I ran SevenNet-0 calculations in SevenNet 0.13.0 on 6 crystals of two elements to get their density and volume per atom. The table gives the results. Mean atomic masses follow from the formulas and are given here only for comparison.

```
crystal	density (g/cm³)	volume per atom (Å³)	mean atomic mass (u)
FeSb (NiAs type)	8.44	17.5	88.80
CuPt (R-3m)	15.29	14.0	129.31
WS3 (P6/mmm)	4.27	27.2	70.00
HfAl (WC type)	8.69	19.6	102.74
TaAg3 (Cu3Au type)	11.64	18.0	126.14
TaAs (I4_1md)	12.01	17.7	127.94
```

Of all entries, WS3 comes out with the largest volume per atom (27.2 Å³), while CuPt has the smallest (14.0 Å³). I see the mean atomic mass and the volume per atom moving in opposite directions in most cases: a crystal with a higher mean atomic mass usually has a smaller volume per atom. TaAg3 does not fit this: its mean atomic mass is higher than that of FeSb (126.14 u against 88.80 u), yet its volume per atom is larger (18.0 Å³ against 17.5 Å³).